### Values of electron affinity, minimum direct gap and ionisation energy for films with (001) faces

This table contains calculated electron affinity, minimum direct gap and ionisation energy for 8 films with (001) faces. Method: LDA. Code: PySCF 2.15.1. Before the calculations reported here, each structure was relaxed using PBEsol.

```
crystal,crystal structure,film,electron affinity (eV),minimum direct gap (eV),ionisation energy (eV)
SnSe(001),rock salt,8.9 Å,4.2,0.20,4.3
RuP4(001),P-1,18.6 Å,5.0,0.43,5.3
PbTe(001),rock salt,9.7 Å,4.1,0.76,4.8
PbSe(001),rock salt,12.2 Å,3.9,0.82,4.7
KTlCl2(001),–,"12 Å, Tl at the surface",2.7,2.91,5.6
CsCl(001),rock salt,6.9 Å,1.4,4.54,5.9
KCl(001),–,"12 Å, K at the surface",1.6,4.86,6.5
LiCl(001),rock salt,10.2 Å,1.6,5.94,7.5
```

A larger minimum direct gap mostly goes with a higher ionisation energy in these crystals. Counter to this, PbSe(001) combines a larger minimum direct gap than RuP4(001) (0.82 eV against 0.43 eV) with a lower ionisation energy (4.7 eV against 5.3 eV). Extremes of minimum direct gap: maximum 5.94 eV (LiCl(001)), minimum 0.20 eV (SnSe(001)). Within the table, the 4 crystals that contain chlorine show a mean minimum direct gap of 4.56 eV, compared with 0.55 eV for those that do not.